Crystals that contain hafnium: calculated densities of states near the Fermi level

This table collects calculated densities of states near the Fermi level for 10 crystals that contain hafnium, obtained with LDA in SIESTA 5.4.2. The crystal structures had been relaxed beforehand with a different method, r2SCAN. The mean atomic mass column is derived from the formula, not from the calculations.

| crystal | DOS within 0.2 eV of the Fermi level (states/eV per atom) | mean atomic mass (u) |
|---|---|---|
| HfSi (Pnma) | 0.23 | 103.3 |
| HfTiCN (P4mm) | 0.25 | 63.1 |
| Hf3CN2 (Immm) | 0.26 | 95.9 |
| Zr2Hf3N5 (Immm) | 0.29 | 78.8 |
| HfTaB2 (P4/mmm) | 0.32 | 95.3 |
| Hf3TiN4 (Pm-3m) | 0.37 | 79.9 |
| ZrHfTi2N4 (C2/m) | 0.39 | 52.7 |
| HfV3C4 (C2/m) | 0.50 | 47.4 |
| HfTa2 (cubic Laves) | 2.16 | 180.1 |
| HfV2 (cubic Laves) | 2.24 | 93.5 |

Sorting by the density of states near the Fermi level gives no clear order in the mean atomic mass. Among these crystals, the density of states near the Fermi level is highest for HfV2 (2.24 states/eV per atom) and lowest for HfSi (0.23 states/eV per atom).